Results for crystals that contain bromine: elastic constant C12, elastic constant C44, elastic constant C11 and mean nearest-neighbour distance

The values below were calculated, not measured. They cover elastic constant C12, elastic constant C44, elastic constant C11 and mean nearest-neighbour distance for 6 crystals that contain bromine and were obtained with PBEsol in GPAW.

```
crystal                    C12 (GPa)  C44 (GPa)  C11 (GPa)  mean nearest-neighbour distance (Å)
CsBr (rock salt)                 3.9          3      30.03                               3.6004
InBr (CsCl type)                22.3          9      39.14                               3.3504
KPbBr3 (cubic perovskite)        5.9          3      52.75                               3.1721
SrBr2 (fluorite)                16.0          7      63.07                               3.1672
AuBr (rock salt)                69.7          3      62.34                               2.8292
MgSn2Br6 (P-31m)                26.4         18      43.83                               2.7534
```

At the top of the range in mean nearest-neighbour distance stood CsBr with 3.6004 Å, and at the bottom MgSn2Br6 with 2.7534 Å. On the whole, a larger mean nearest-neighbour distance went with a lower elastic constant C12 in this table. Against this tendency, InBr had a larger mean nearest-neighbour distance than KPbBr3 (3.3504 Å and 3.1721 Å) but a higher elastic constant C12 (22.3 GPa and 5.9 GPa).